Below are 8 crystals of space group P3m1 with their minimum direct gaps, calculated with G0W0@PBE using VASP. Relaxation of the structures was done separately, with PBEsol. The mean atomic mass comes straight from the formula, not from the calculations.

```
crystal,minimum direct gap (eV),mean atomic mass (u)
NaAgB2H8,5.54,13.38
ScAlGaN3,3.30,30.61
RbLiS2,3.11,39.13
Ga3AsN4,0.98,42.51
B2SbAs,1.76,54.58
MgZnCdSe3,2.00,73.17
ZnCdTeSe,1.47,96.09
NaBiTeSe,1.16,109.64
```

NaAgB2H8 has the largest minimum direct gap in the table, at 5.54 eV. Ga3AsN4 has the smallest minimum direct gap, at 0.98 eV. The minimum direct gap mostly goes down as the mean atomic mass goes up. MgZnCdSe3 and Ga3AsN4 are an exception. MgZnCdSe3 has a higher mean atomic mass than Ga3AsN4 (73.17 u and 42.51 u), but a larger minimum direct gap (2.00 eV and 0.98 eV). Averaged over the 3 crystals that contain selenium, the minimum direct gap is 1.54 eV. For the others it is 2.94 eV.